## Computed distance to the site's neighbours and change in volume per atom across point defects in crystals that contain palladium

The table lists the distance to the site's neighbours and change in volume per atom of 8 point defects in crystals that contain palladium, calculated with EAM in LAMMPS.

| crystal | crystal structure | defect | mean distance to neighbours (Å) | change in volume (%) |
|---|---|---|---|---|
| TaPd3 | I4/mmm | Au-doped, cell of 36 atoms | 2.83 | 0.4 |
| Fe2PdPt | Cmmm | 25% Au | 2.65 | 0.8 |
| Fe3Ni5PdPt3 | Pmmm | 20% Cu | 2.56 | 0.9 |
| Pd2Pt | P-3m1 | 11.1% Pb | 2.88 | 3.4 |
| Fe3Co5Pd2 | P3m1 | 11.1% Cu | 2.60 | 0.2 |
| AuPd | R-3m | 25% Ag, +0.8% biaxial strain in the (0001) plane | 2.82 | -0.3 |
| CoNiPd2 | Pmm2 | 25% Fe | 2.63 | 0.1 |
| Ni2Pd | Immm | 10% Pt | 2.63 | 1.2 |

The largest distance to the site's neighbours in the table belongs to Pd2Pt with 11.1% Pb (2.88 Å), the smallest to Fe3Ni5PdPt3 with 20% Cu (2.56 Å). Across the table, knowing the distance to the site's neighbours of a crystal says little about its change in volume per atom. The 3 crystals that contain iron have a mean distance to the site's neighbours of 2.60 Å, the others a mean of 2.76 Å.